We calculated minimum optical phonon frequency, volume per atom and maximum zone-centre phonon frequency without LO shift for 6 crystals that contain tantalum with PBE. VASP was used for all runs. The results are listed below.

```
crystal    structure  min. optical phonon at Γ (cm⁻¹)  volume per atom (Å³)  max. phonon at Γ, no LO shift (cm⁻¹)
TaVC2         P4/mmm                              196                  10.3                                 671.1
TaP        NiAs type                              143                  15.8                                 413.7
TaRu          P4/mmm                              139                  16.0                                 147.2
TaNbSb2         Imm2                              101                  21.4                                 227.7
TiTaGaO6      P4_2nm                              -37                  11.0                                 808.1
Li2TaNbO6       P4/m                             -218                  11.6                                 856.9
```

In most cases, the crystal with the larger volume per atom has the lower maximum zone-centre phonon frequency without LO shift. The tendency does not hold for Li2TaNbO6 and TaVC2. Here Li2TaNbO6 has the larger volume per atom, 11.6 Å³ against 10.3 Å³, but a higher maximum zone-centre phonon frequency without LO shift, 856.9 cm⁻¹ against 671.1 cm⁻¹. The volume per atom ranges from 10.3 Å³ for TaVC2 to 21.4 Å³ for TaNbSb2. Negative values in the table stand for imaginary phonon frequencies. An imaginary frequency means that the structure is not stable in this form.